Calculated density of states near the Fermi level and maximum atomic spin moment of point defects in crystals that contain iron

The density of states near the Fermi level and maximum atomic spin moment listed here for 10 point defects in crystals that contain iron are calculated values (r2SCAN, VASP). Structures were relaxed beforehand with PBEsol.

```
crystal    crystal structure                                      defect  DOS within 0.4 eV of the Fermi level (states/eV per atom)  max. spin moment of an atom (μB)
FeCu2GeS4              I-42m                  Ga-doped, cell of 32 atoms                                                        0.2                               3.3
LaFeO3                  Pnma                   S-doped, cell of 40 atoms                                                        0.2                               3.9
FeHO2                   Pnma                                     6.25% N                                                        0.4                               4.1
AlFeCo2               P4/mmm                                      25% Mo                                                        0.4                               3.0
FeCo               CsCl type                  Au-doped, cell of 32 atoms                                                        0.5                               3.0
VFeRu2               Heusler                                    12.5% Ta                                                        0.5                               3.3
Fe3Co2Ni7               Pmmm                                    14.3% Au                                                        0.6                               3.1
FeBi2                 I4/mcm                  Sn-doped, cell of 24 atoms                                                        0.6                               2.8
Fe6NiPt               P4/mmm         Ni-on-Pt antisite, cell of 32 atoms                                                        0.7                               3.0
Fe                       fcc  close pair of Ir dopants, cell of 27 atoms                                                        0.9                               2.7
```

In this table, a higher density of states near the Fermi level usually comes with a smaller maximum atomic spin moment. An exception: FeHO2 with 6.25% N has a higher density of states near the Fermi level than Ga-doped FeCu2GeS4 (0.4 states/eV per atom against 0.2 states/eV per atom), yet its maximum atomic spin moment is larger (4.1 μB against 3.3 μB).